### A table of Young's modulus and bulk modulus for crystals of space group Pmmm

For 18 crystals of space group Pmmm, the Young's modulus and bulk modulus were calculated with SevenNet-l3i5. The calculations were done in SevenNet. The table shows the results.

<table>
<tr><th>crystal</th><th>Young's modulus (GPa)</th><th>bulk modulus (GPa)</th></tr>
<tr><td>Zr2TiVC4</td><td>397.09</td><td>231</td></tr>
<tr><td>ZrHfTi2N4</td><td>346.20</td><td>258</td></tr>
<tr><td>SiGeSn2O8</td><td>283.79</td><td>210</td></tr>
<tr><td>CoNiIrW</td><td>261.55</td><td>275</td></tr>
<tr><td>CoNiRu2</td><td>239.97</td><td>247</td></tr>
<tr><td>KNaNbVO6</td><td>232.66</td><td>175</td></tr>
<tr><td>HfTi2WO8</td><td>216.88</td><td>203</td></tr>
<tr><td>Ni7PdPtRu3</td><td>204.55</td><td>232</td></tr>
<tr><td>MnFe2Ni5Pt4</td><td>192.04</td><td>202</td></tr>
<tr><td>Fe4CoNiPt2</td><td>182.88</td><td>185</td></tr>
<tr><td>Al7Co4Rh</td><td>167.55</td><td>136</td></tr>
<tr><td>FeCoAuPd</td><td>150.61</td><td>187</td></tr>
<tr><td>Ti2CoCu2Pt2Ru</td><td>145.94</td><td>196</td></tr>
<tr><td>Al4CoNi2Rh</td><td>136.95</td><td>171</td></tr>
<tr><td>Sc2ZrAs2S2</td><td>108.46</td><td>88</td></tr>
<tr><td>Mg2Cd2TeS3</td><td>69.65</td><td>65</td></tr>
<tr><td>Zn4Cu2AuPt</td><td>66.59</td><td>135</td></tr>
<tr><td>Na3InO2</td><td>49.52</td><td>31</td></tr>
</table>

The Young's modulus ranges from 49.52 GPa for Na3InO2 to 397.09 GPa for Zr2TiVC4. The Young's modulus and the bulk modulus seem to rise together. There may be exceptions to this. One exception can be seen when Zr2TiVC4 is compared with CoNiIrW. Zr2TiVC4 has the higher Young's modulus, 397.09 GPa against 261.55 GPa. But its bulk modulus is lower, 231 GPa against 275 GPa. Likewise, KNaNbVO6 and MnFe2Ni5Pt4 go against the tendency. The Young's modulus is higher for KNaNbVO6 (232.66 GPa) than for MnFe2Ni5Pt4 (192.04 GPa). The bulk modulus of KNaNbVO6 (175 GPa) is nevertheless lower than that of MnFe2Ni5Pt4 (202 GPa). The 3 crystals that contain zirconium have a mean Young's modulus of 283.92 GPa. The other crystals have a mean Young's modulus of 173.41 GPa.